Table of ionisation energy, minimum direct gap and electron affinity for films that contain lanthanum

The following table holds calculated values. It gives the ionisation energy, minimum direct gap and electron affinity for 8 films that contain lanthanum. The calculations used r2SCAN in VASP. All structures had already been relaxed with PBEsol. This is a different method from the one used for the values.

```
crystal            crystal structure                    film  ionisation energy (eV)  minimum direct gap (eV)  electron affinity (eV)
LaYO3(010)                    P2_1/m                   3.8 Å                   4.805                      4.0                    1.12
La2MgHfSO5(11-20)                  –  11 Å, S at the surface                   7.273                      3.5                    3.75
LaCO(010)                       C2/m                   7.9 Å                   4.723                      3.3                    1.54
LaAlH6(11-20)                   R-3m                   9.7 Å                   5.534                      3.2                    2.96
La3B3S2O7(010)                     –   8 Å, S at the surface                   5.561                      2.3                    3.26
La2YCu3O6(110)                  C2/m                   3.6 Å                   4.125                      2.2                    1.99
LaLuCO(11-20)                    R3m                   7.1 Å                   2.686                      0.9                    1.82
LaSi(010)                       Pnma                   4.0 Å                   2.642                      0.5                    2.23
```

The table shows a tendency. The ionisation energy mostly grows with the minimum direct gap. LaYO3(010) and La3B3S2O7(010) go against this tendency. The minimum direct gap of LaYO3(010) is larger, at 4.0 eV against 2.3 eV. Yet its ionisation energy is lower, at 4.805 eV against 5.561 eV. The ionisation energy ranges from 2.642 eV for LaSi(010) to 7.273 eV for La2MgHfSO5(11-20).